Calculated volume per atom, shear modulus, elastic constant C11 and elastic constant C44, crystals that contain yttrium

The table covers 16 crystals that contain yttrium. Their volume per atom, shear modulus, elastic constant C11 and elastic constant C44 were not measured but calculated, using PET-OMat-S as implemented in UPET.

```
crystal    structure  volume per atom (Å³)  shear modulus (GPa)  C11 (GPa)  C44 (GPa)
CeYCo6B4      P6/mmm                 10.95               113.42        364     119.18
YSc2GaN4      I4/mmm                 12.08               108.38        295     112.70
Y4TaN5            I4                 13.78               115.55        348     112.38
Y2TiGe2       P4/mbm                 21.86                53.58        149      71.97
LaYB8C4       I4/mmm                  9.26                79.46        288      61.77
Y2Ni2SiTe        R3m                 20.09                47.13        146      58.89
Y3GaN4         P-43m                 16.62                32.39        137      43.98
YNbPd           I4mm                 20.89                37.18        147      43.84
YSi2          P6/mmm                 19.14                11.84         93      41.02
Y3BePS4        P-43m                 22.72                29.03         97      38.12
YB6            Pm-3m                  9.84                66.69        433      25.45
YGaN2            R3m                 15.19                32.06        159      21.62
LiYTe2          R-3m                 28.84                19.08         67      14.94
YF3        ReO3 type                 20.92                28.18        192       9.44
Na3SrYSe4      P-43m                 32.93                 8.85         43       8.43
YBr3       ReO3 type                 43.54                13.92         75       6.80
```

A higher shear modulus tended to go with a higher elastic constant C11 in this table. Not every pair followed it. Y2Ni2SiTe had a higher shear modulus than YF3 (47.13 GPa against 28.18 GPa), but an elastic constant C11 of 146 GPa, which was lower than the 192 GPa of YF3. The shear modulus was highest for Y4TaN5 and lowest for Na3SrYSe4, with values of 115.55 GPa and 8.85 GPa. The mean shear modulus was 86.52 GPa for the 3 crystals that contain boron and 41.32 GPa for the rest.